### Results for point defects in crystals that contain silicon: maximum gap near the Fermi level, outward shift of the neighbours and maximum shift of a host atom

For each of 7 point defects in crystals that contain silicon, the table gives the maximum gap near the Fermi level, outward shift of the neighbours and maximum shift of a host atom as calculated with GFN1-xTB in tblite.

| crystal | crystal structure | defect | max. gap near the Fermi level (eV) | mean outward shift of neighbours (Å) | max. shift of a host atom (Å) |
|---|---|---|---|---|---|
| Si2GeN4 | Cc | Si-on-Ge antisite, cell of 28 atoms | 3.445 | -0.1 | 0.129 |
| TiSi4C5 | R3m | Si-on-Ti antisite, cell of 40 atoms | 0.693 | -0.1 | 0.107 |
| SiGe | Cm | Si-on-Ge antisite (site 1 of 5), cell of 30 atoms | 0.389 | 0.0 | 0.046 |
| SiGe3 | Cm | Si-on-Ge antisite (site 8 of 9), cell of 36 atoms | 0.272 | 0.0 | 0.028 |
| Si5Ge6Sn | Pm | Ge-on-Si antisite (site 4 of 5), cell of 24 atoms | 0.274 | 0.0 | 0.049 |
| Si7SnC8 | Cm | Si vacancy (site 3 of 7), cell of 31 atoms | 1.849 | 0.4 | 0.713 |
| Si4SnC5 | I-4 | Sn-on-C antisite (next to 4 Si), cell of 40 atoms | 1.092 | 0.4 | 0.443 |

Where the maximum gap near the Fermi level is larger, the maximum shift of a host atom is mostly larger too. Against this trend, the Si-on-Ge antisite in Si2GeN4 has a maximum shift of a host atom of 0.129 Å, which is smaller than the 0.713 Å of the Si vacancy in Si7SnC8, although its maximum gap near the Fermi level of 3.445 eV is larger than the 1.849 eV of the Si vacancy in Si7SnC8.